For 12 crystals of three elements, I give the maximum atomic spin moment and volume per atom below. These are calculated values, obtained with PBEsol as implemented in VASP. Unlike the other columns, the mean atomic mass follows from the formula alone.

```json
[
  {"crystal": "NiP2O6", "structure": "P-31m", "max. spin moment of an atom (μB)": 1.632, "volume per atom (Å³)": 8.431, "mean atomic mass (u)": 24},
  {"crystal": "CrRuAs2", "structure": "Pmc2_1", "max. spin moment of an atom (μB)": 2.091, "volume per atom (Å³)": 14.801, "mean atomic mass (u)": 76},
  {"crystal": "TaVP2", "structure": "P4/mmm", "max. spin moment of an atom (μB)": 0.843, "volume per atom (Å³)": 14.918, "mean atomic mass (u)": 73},
  {"crystal": "TmCo3Ag2", "structure": "P6/mmm", "max. spin moment of an atom (μB)": 1.565, "volume per atom (Å³)": 15.552, "mean atomic mass (u)": 94},
  {"crystal": "Nb2VN3", "structure": "I4/mmm", "max. spin moment of an atom (μB)": 0.667, "volume per atom (Å³)": 9.928, "mean atomic mass (u)": 46},
  {"crystal": "FeNiBi2", "structure": "Cmmm", "max. spin moment of an atom (μB)": 2.397, "volume per atom (Å³)": 19.549, "mean atomic mass (u)": 133},
  {"crystal": "MnZnO2", "structure": "P-6m2", "max. spin moment of an atom (μB)": 4.372, "volume per atom (Å³)": 11.928, "mean atomic mass (u)": 38},
  {"crystal": "MnCr3Se4", "structure": "P2/m", "max. spin moment of an atom (μB)": 3.569, "volume per atom (Å³)": 16.473, "mean atomic mass (u)": 66},
  {"crystal": "CoNi4Ru3", "structure": "P2/m", "max. spin moment of an atom (μB)": 1.698, "volume per atom (Å³)": 11.590, "mean atomic mass (u)": 75},
  {"crystal": "TbVO4", "structure": "I4_1/amd", "max. spin moment of an atom (μB)": 5.849, "volume per atom (Å³)": 13.324, "mean atomic mass (u)": 46},
  {"crystal": "Co2SiO4", "structure": "spinel", "max. spin moment of an atom (μB)": 2.577, "volume per atom (Å³)": 9.338, "mean atomic mass (u)": 30},
  {"crystal": "ZnNi12Ge3", "structure": "Im-3m", "max. spin moment of an atom (μB)": 0.144, "volume per atom (Å³)": 10.950, "mean atomic mass (u)": 62}
]
```

Of all entries, TbVO4 shows the largest maximum atomic spin moment, 5.849 μB. At the other end is ZnNi12Ge3, with 0.144 μB. In this table, the maximum atomic spin moment and the volume per atom show no clear relation.